**Band gap on the k-point mesh and maximum atomic spin moment for crystals of four elements, as calculated**

Calculations with r2SCAN in VASP give the band gap on the k-point mesh and maximum atomic spin moment for the 10 crystals of four elements in the table below. The crystal structures used here had been relaxed beforehand with PBE+U. A gap below 0.1 eV counts as zero. The mean atomic mass is fixed by the composition, so it is given here without any calculation.

```
crystal             gap on the k-point mesh (eV)  mean atomic mass (u)  max. spin moment of an atom (μB)
SrV2TlO6 (P4/mmm)                           0.00                    49                              0.75
BaScVO4 (Cmcm)                              0.00                    42                              1.65
Mg4V6WO16 (I-43m)                           0.40                    31                              1.87
Co2Re6PbO18 (R-3m)                          0.00                    64                              2.05
Sr3CoRuO7 (I4mm)                            0.00                    45                              2.75
CaCrCuF6 (P-31c)                            0.42                    30                              2.91
NaFe4Ag3F12 (Pm)                            0.00                    40                              3.69
Cs2Fe2As2O7 (Imm2)                          2.41                    49                              3.95
MnZnFe4O8 (F-43m)                           0.56                    34                              4.27
KNa3Mn4F12 (Pm)                             3.27                    28                              4.60
```

In most of the table, the maximum atomic spin moment grows with the band gap on the k-point mesh, so that a larger band gap on the k-point mesh tends to come with a larger maximum atomic spin moment. Mg4V6WO16 and NaFe4Ag3F12 go against this. Although Mg4V6WO16 has the larger band gap on the k-point mesh of the two (0.40 eV and 0.00 eV), its maximum atomic spin moment of 1.87 μB is smaller than the 3.69 μB of NaFe4Ag3F12.